# Calculated surface energy and density of states near the Fermi level of films with (001) faces

The following values of surface energy and density of states near the Fermi level were calculated for 16 films with (001) faces with PBEsol, using VASP.

```
crystal,crystal structure,film,surface energy (J/m²),DOS within 0.2 eV of the Fermi level (states/eV per atom)
Co3Cu2(001),C2/m,3.9 Å,2.4,1.187
TaP4(001),C2/c,8.3 Å,1.2,0.438
VNiPt(001),C2/c,4.3 Å,2.2,0.915
ZrHfN2(001),I4_1/amd,4.5 Å,1.7,0.486
TiMo2(001),Fmmm,19.7 Å,2.9,1.034
Hf3C2N(001),Immm,19.4 Å,4.3,0.255
CuSe2(001),Pa-3,9.1 Å,0.3,0.664
Al12Mo(001),Im-3,11.3 Å,1.3,0.452
TaGe2(001),Fddd,4.4 Å,1.7,0.571
CoCu2(001),I4/mmm,11.0 Å,1.9,0.927
PtBi2(001),Pa-3,10.1 Å,0.6,0.434
TiB(001),Pnma,9.1 Å,3.4,0.728
V(001),bcc,7.4 Å,2.6,1.080
VC(001),rock salt,10.3 Å,1.5,0.553
Pt2Mo(001),Immm,12.4 Å,2.7,0.832
Ta2N3(001),Pnma,8.1 Å,2.9,0.218
```

The density of states near the Fermi level varies without clear dependence on the surface energy in this table. The surface energy ranges from 0.3 J/m² for CuSe2(001) to 4.3 J/m² for Hf3C2N(001).